The minimum direct gap and ionisation energy given here for 7 films with (11-20) faces are computed values. They come from revPBE+D3(BJ) calculations carried out with SIESTA. Before these calculations, all structures had been relaxed with PBEsol.

\begin{tabular}{lrrrr}
\hline
crystal & crystal structure & film & minimum direct gap (eV) & ionisation energy (eV) \\
\hline
Al3In2As2P3(11-20) & R3m & 8.1 Å & 1.634 & 5.3 \\
LaGaO3(11-20) & R-3c & 5.5 Å & 3.220 & 5.6 \\
GaAlSb2(11-20) & R3m & 8.7 Å & 1.130 & 4.5 \\
AlB2N3(11-20) & P3m1 & 8.2 Å & 2.444 & 5.1 \\
MgGeN2(11-20) & P3m1 & 6.4 Å & 1.205 & 4.7 \\
MgZn3CdS5(11-20) & R3m & 5.8 Å & 2.917 & 5.8 \\
Li2Ag2BrCl3(11-20) & R3m & 3.8 Å & 3.455 & 6.4 \\
\hline
\end{tabular}

Crystals with a higher ionisation energy tend to have a larger minimum direct gap. The trend is not strict. Compare Al3In2As2P3(11-20) with AlB2N3(11-20). The ionisation energy is 5.3 eV for Al3In2As2P3(11-20) and 5.1 eV for AlB2N3(11-20). The minimum direct gap, however, is 1.634 eV for Al3In2As2P3(11-20) and 2.444 eV for AlB2N3(11-20), so that of Al3In2As2P3(11-20) is smaller. The mean minimum direct gap is 1.736 eV for the 3 crystals that contain aluminium. It is 2.699 eV for all other crystals listed. Of all crystals listed, Li2Ag2BrCl3(11-20) has the largest minimum direct gap (3.455 eV). GaAlSb2(11-20) has the smallest minimum direct gap (1.130 eV).